## Minimum direct gap and electron affinity across films with (110) faces

This page collects the calculated minimum direct gap and electron affinity of 8 films with (110) faces, obtained with HSE06 in VASP 6.6.1. The structures were relaxed beforehand with PBEsol, a different method.

| crystal | crystal structure | film | minimum direct gap (eV) | electron affinity (eV) |
|---|---|---|---|---|
| NaBr(110) | rock salt | 10.5 Å | 4.8 | 1.953 |
| MgO(110) | rock salt | 22.3 Å | 3.6 | 2.183 |
| AlN(110) | zinc blende | 9.3 Å | 4.1 | 2.699 |
| AlSb(110) | zinc blende | 4.4 Å | 2.2 | 3.569 |
| SnS(110) | rock salt | 8.1 Å | 1.3 | 3.611 |
| AlAs(110) | zinc blende | 8.0 Å | 2.3 | 4.043 |
| GeS2(110) | I-42d | 7.9 Å | 3.0 | 4.360 |
| CdO(110) | rock salt | 6.7 Å | 0.6 | 5.076 |

- At 5.076 eV, the electron affinity of CdO(110) is the largest in the table. At 1.953 eV, that of NaBr(110) is the smallest.
- Where the electron affinity is larger, the minimum direct gap is usually smaller.
- GeS2(110) goes against this: its electron affinity is larger than that of AlSb(110) (4.360 eV against 3.569 eV), yet its minimum direct gap is larger (3.0 eV against 2.2 eV).